Point defects in crystals that contain tantalum: outward shift of the neighbours and defect formation energy

9 point defects in crystals that contain tantalum, each with its outward shift of the neighbours and defect formation energy. The numbers come from my r2SCAN calculations in VASP.

```
crystal      crystal structure                                                           defect  mean outward shift of neighbours (Å)  defect formation energy (eV)
TaCo2Ru                 P4/mmm                              Ru-on-Ta antisite, cell of 32 atoms                                 −0.06                         1.864
Ti2TaNbC4                  R3m                              Ti-on-Nb antisite, cell of 32 atoms                                 −0.02                        −0.873
TiTaWN3                   P3m1                               W-on-Ti antisite, cell of 24 atoms                                 −0.01                         2.629
Ta3Nb2CN4                 P3m1                                N-on-C antisite, cell of 40 atoms                                  0.01                        −2.116
Ti2TaNbAl12               Pmmm                              Ta-on-Ti antisite, cell of 32 atoms                                  0.01                         0.218
TaWMoSi6                  Fmm2  Si vacancy (next to 3 Mo, 5 Si, 1 Ta and 1 W), cell of 26 atoms                                  0.01                         2.726
TaMoC2                   P-6m2                              Ta-on-Mo antisite, cell of 36 atoms                                  0.03                         0.023
TaNb3N4                  P-6m2                       Nb vacancy (site 2 of 2), cell of 31 atoms                                  0.05                         2.486
SrTaO3        cubic perovskite                              Sr-on-Ta antisite, cell of 40 atoms                                  0.15                         1.538
```

The outward shift of the neighbours ranges from −0.06 Å for the Ru-on-Ta antisite in TaCo2Ru to 0.15 Å for the Sr-on-Ta antisite in SrTaO3. Sorting by defect formation energy gives no clear order in the outward shift of the neighbours.